This table holds band gap, volume per atom and formation energy of 8 crystals of space group P6_3mc, each computed with optB88-vdW using SIESTA.

```
crystal,band gap (eV),volume per atom (Å³),formation energy (eV/atom)
NbSiC2,0.0,12.638,0.060
AlGa2As3,0.3,24.100,-0.431
AlGa2P3,1.4,21.327,-0.517
MoN,0.0,10.238,-0.815
Zn2SeS,1.4,22.175,-0.828
AlGa2N3,2.3,11.490,-1.085
AlSbO4,2.1,24.792,-1.674
VAlO4,3.3,21.718,-2.797
```

The formation energy is highest for NbSiC2 and lowest for VAlO4, at 0.060 eV/atom and −2.797 eV/atom. Where the formation energy is higher, the band gap is smaller in most cases. The comparison between AlGa2As3 and MoN breaks the pattern. The formation energy is −0.431 eV/atom for AlGa2As3 and −0.815 eV/atom for MoN, but the band gap of AlGa2As3, 0.3 eV, is larger than the 0.0 eV found for MoN. MoN and Zn2SeS have nearly the same formation energy (−0.815 eV/atom and −0.828 eV/atom), but their band gap differs clearly: 0.0 eV against 1.4 eV.